Computed ionisation energy and electron affinity for a set of films that contain nitrogen

Using vdW-DF-cx as implemented in SIESTA, we computed the ionisation energy and electron affinity of 9 films that contain nitrogen, and the table shows them side by side. The atomic positions and cell shapes were taken from r2SCAN relaxations done beforehand.

| crystal | crystal structure | film | ionisation energy (eV) | electron affinity (eV) |
|---|---|---|---|---|
| ScAl3N4(11-20) | P3m1 | 8.0 Å | 4.861 | 2.3 |
| Sc4AlGaN6(010) | C2/m | 13.8 Å | 3.057 | 2.4 |
| TaNbN2(110) | Cmc2_1 | 8.2 Å | 2.857 | 2.8 |
| AlN(10-10) | wurtzite | 10.8 Å | 5.683 | 3.0 |
| GaBN2(11-20) | P3m1 | 5.7 Å | 5.197 | 3.2 |
| Sc4AlN5(010) | Immm | 8.9 Å | 3.586 | 3.2 |
| Al3InN4(010) | Cm | 6.4 Å | 5.559 | 3.7 |
| B3P2N(100) | Imm2 | 6.0 Å | 5.625 | 4.7 |
| GeSn2N4(010) | P2_1/m | 6.6 Å | 5.716 | 5.3 |

Of all the crystals listed, GeSn2N4(010) has the largest electron affinity (5.3 eV) and ScAl3N4(11-20) the smallest electron affinity (2.3 eV). In most rows, ionisation energy and electron affinity move together: a higher ionisation energy usually comes with a larger electron affinity. One pair that goes against it is ScAl3N4(11-20) and TaNbN2(110). Although ScAl3N4(11-20) has the higher ionisation energy, 4.861 eV compared with 2.857 eV, its electron affinity of 2.3 eV is smaller than the 2.8 eV of TaNbN2(110). Comparing AlN(10-10) with Al3InN4(010) gives one more exception. The higher ionisation energy belongs to AlN(10-10), at 5.683 eV against 5.559 eV, but its electron affinity of 3.0 eV is still smaller than the 3.7 eV of Al3InN4(010). Among the 3 crystals that contain scandium, the mean electron affinity is 2.6 eV, compared with 3.8 eV among the others. With ionisation energies of 5.683 eV and 5.716 eV, AlN(10-10) and GeSn2N4(010) are almost level in ionisation energy, but not in electron affinity, where they reach 3.0 eV and 5.3 eV.